**Calculated maximum zone-centre phonon frequency without LO shift, minimum direct gap and minimum optical phonon frequency for crystals that contain arsenic**

Using CP2K at the LDA level, we calculated the maximum zone-centre phonon frequency without LO shift, minimum direct gap and minimum optical phonon frequency of 14 crystals that contain arsenic. The values are listed below.

| crystal | max. phonon at Γ, no LO shift (cm⁻¹) | minimum direct gap (eV) | min. optical phonon at Γ (cm⁻¹) |
|---|---|---|---|
| BAsN2 (R3m) | 1029 | 1.3 | 26.87 |
| CdSiAs2 (I-42d) | 388 | 0.7 | 47.61 |
| GaInAsP (P-4m2) | 349 | 0.3 | 48.39 |
| Al4Bi2SbAs (P-42m) | 349 | 0.6 | 49.40 |
| AlGaIn2As4 (P-4m2) | 360 | 0.2 | 49.55 |
| Ga3AlAs4 (P3m1) | 373 | 0.6 | 50.15 |
| GaAlAs2 (Pmc2_1) | 368 | 1.0 | 53.25 |
| Al4As3P (R3m) | 440 | 2.1 | 61.22 |
| GaAl3As4 (P-4m2) | 395 | 1.5 | 69.55 |
| Al4As3P (Amm2) | 408 | 1.4 | 74.13 |
| Al3SbAs2 (Imm2) | 359 | 1.1 | 75.58 |
| AsTeI (P3m1) | 222 | 1.1 | 81.92 |
| Al3AsP2 (I-4m2) | 446 | 1.8 | 106.21 |
| Al4AsP3 (I-42m) | 438 | 1.4 | 124.76 |

If the crystals are compared in pairs, the one with the higher maximum zone-centre phonon frequency without LO shift usually also has the larger minimum direct gap. Compare AlGaIn2As4 with AsTeI: AlGaIn2As4 has the higher maximum zone-centre phonon frequency without LO shift (360 cm⁻¹ against 222 cm⁻¹) but the smaller minimum direct gap (0.2 eV against 1.1 eV). The mean minimum direct gap is 0.7 eV among the 5 crystals that contain gallium and 1.3 eV among the remainder.